Listed below are 17 films that contain bismuth. For each, the work function and density of states near the Fermi level were obtained by calculation with PBEsol in GPAW 26.7.0.

| crystal | crystal structure | film | work function (eV) | DOS within 0.2 eV of the Fermi level (states/eV per atom) |
|---|---|---|---|---|
| Y2Al3BiAs(001) | – | 14 Å, Bi at the surface | 3.87 | 0.35 |
| Ba2Bi3(010) | Immm | 7.8 Å | 3.90 | 1.02 |
| SnPb2Bi3(010) | – | 13 Å, Sn at the surface | 3.90 | 0.53 |
| LuBi(001) | rock salt | 9.2 Å | 3.92 | 0.15 |
| Bi2TeSe(11-20) | R-3m | 9.4 Å | 3.92 | 0.54 |
| PbBi(010) | – | 13 Å, Pb at the surface | 4.00 | 0.50 |
| LiPd2Bi(110) | Heusler | 9.1 Å | 4.05 | 0.46 |
| Zr2GaBi(010) | Amm2 | 3.9 Å | 4.05 | 1.32 |
| Lu2BiP(11-20) | R-3m | 6.0 Å | 4.08 | 0.56 |
| CuBi(10-10) | NiAs type | 15.0 Å | 4.08 | 0.33 |
| InPb2Bi3(010) | – | 13 Å, In at the surface | 4.08 | 0.53 |
| Co2Sn3Bi(101) | – | 8 Å, Bi at the surface | 4.13 | 0.83 |
| NiBi(10-10) | NiAs type | 14.2 Å | 4.22 | 0.72 |
| AuSnBi(11-20) | P3m1 | 8.4 Å | 4.30 | 0.60 |
| W3BiP2(100) | – | 8 Å, Bi at the surface | 4.44 | 0.53 |
| InNi2AuBi(11-20) | P3m1 | 8.7 Å | 4.50 | 0.54 |
| CuAuBi(100) | P4/nmm | 10.5 Å | 4.56 | 0.37 |

The largest work function in the table belongs to CuAuBi(100), with 4.56 eV, and the smallest to Y2Al3BiAs(001), with 3.87 eV. A relation between the density of states near the Fermi level and the work function is not apparent from these data. The mean work function is 4.45 eV over the 3 crystals that contain gold and 4.05 eV over the remaining ones.